**Table of ionisation energy and band gap for films that contain antimony**

The table below lists the ionisation energy and band gap of 6 films that contain antimony. All values were calculated with PBE+D3 in VASP. Before these calculations, the structures were relaxed with PBE.

| crystal | crystal structure | film | ionisation energy (eV) | band gap (eV) |
|---|---|---|---|---|
| Al5Ga5In5Sb6As9(010) | – | 10 Å, Sb at the surface | 4.4 | 0.27 |
| InSb(110) | zinc blende | 14.1 Å | 4.5 | 0.41 |
| Ga2SbAs(11-20) | R3m | 8.5 Å | 4.7 | 0.76 |
| GaInSbAs(11-20) | P3m1 | 6.6 Å | 4.9 | 0.47 |
| Al3InSb2P2(010) | Cm | 10.6 Å | 5.1 | 0.85 |
| CdSbS2Cl(001) | Pnma | 19.2 Å | 5.4 | 0.91 |

On the whole, the crystals with the higher ionisation energy are also those with the larger band gap. GaInSbAs(11-20) and Ga2SbAs(11-20) form an exception. The ionisation energy of GaInSbAs(11-20) (4.9 eV) is higher than that of Ga2SbAs(11-20) (4.7 eV). Even so, the band gap of GaInSbAs(11-20) (0.47 eV) is smaller than that of Ga2SbAs(11-20) (0.76 eV). The ionisation energy ranges from 4.4 eV for Al5Ga5In5Sb6As9(010) to 5.4 eV for CdSbS2Cl(001). Averaged over the 3 crystals that contain gallium, the ionisation energy is 4.7 eV. For the remaining crystals the mean is 5.0 eV.